The table below lists the minimum direct gap, electron affinity, surface energy and mean nearest-neighbour distance of 9 films with (101) faces, as calculated with PBE in VASP 6.6.1.

| crystal | crystal structure | film | minimum direct gap (eV) | electron affinity (eV) | surface energy (J/m²) | mean nearest-neighbour distance (Å) |
|---|---|---|---|---|---|---|
| Bi2SO2(101) | I4/mmm | 7.4 Å | 2.067 | 2.9 | 0.3 | 2.3007 |
| Bi2SeO2(101) | I4/mmm | 7.5 Å | 1.866 | 3.0 | 0.3 | 2.3279 |
| MgZnO2(101) | I4_1/amd | 7.7 Å | 1.870 | 4.0 | 1.2 | 2.0343 |
| TlSe(101) | I4/mcm | 8.1 Å | 1.126 | 4.1 | 0.3 | 2.7728 |
| InTe(101) | I4/mcm | 5.5 Å | 0.373 | 4.3 | 0.1 | 2.9459 |
| Cu2HgI4(101) | I-42m | 11.1 Å | 0.952 | 4.3 | 0.1 | 2.5992 |
| Cs2SnI4Br2(101) | I4/mmm | 13.6 Å | 0.665 | 5.0 | 0.0 | 3.0305 |
| PtS(101) | P4_2/mmc | 18.3 Å | 0.364 | 5.1 | 0.7 | 2.3077 |
| Cu2GeO4(101) | I-42m | 4.1 Å | 0.225 | 6.8 | 0.5 | 1.7958 |

Crystals with a larger minimum direct gap mostly have a smaller electron affinity. Not every pair fits, however. For MgZnO2(101) and Bi2SeO2(101) the minimum direct gap is 1.870 eV and 1.866 eV, and the electron affinity is 4.0 eV and 3.0 eV, so the larger minimum direct gap here goes with the larger electron affinity. The mean minimum direct gap is 1.507 eV for the 4 crystals that contain oxygen and 0.696 eV for the rest of the table. Looking down the column for minimum direct gap, we find the largest value for Bi2SO2(101) (2.067 eV) and the smallest for Cu2GeO4(101) (0.225 eV).